Computed Poisson's ratio, Debye temperature and bulk modulus of crystals of four elements

Calculated values of the Poisson's ratio, Debye temperature and bulk modulus are reported for 9 crystals of four elements. All calculations were performed with UPET at the PET-OMat-S level.

```
crystal            Poisson's ratio  elastic Debye temperature (K)  bulk modulus (GPa)
Zn3Cd4HgTe8 (C2)            0.3086                         173.06               36.94
Mg2Cd2TeSe3 (Cm)            0.3381                         198.84               41.55
VCu3SeS3 (R3m)              0.2533                         293.02               42.12
Be2SiGeAs4 (I-4)            0.2057                         420.81               71.75
SrLaPd4Ge4 (Pmmn)           0.3417                         241.73               84.98
BaHfMn2O6 (R3)              0.2896                         401.56              110.14
Fe4Co2NiPt (C2/m)           0.3238                         356.71              154.49
Al8FeRuOs2 (Pm)             0.2816                         455.85              159.92
CoPtSiGe (Pm)               0.3111                         358.86              160.86
```

A broad positive correlation between Debye temperature and bulk modulus is observed, with a higher Debye temperature mostly going together with a higher bulk modulus. An exception is provided by Be2SiGeAs4 and Fe4Co2NiPt: Be2SiGeAs4 has the higher Debye temperature (420.81 K against 356.71 K), yet its bulk modulus is lower (71.75 GPa against 154.49 GPa).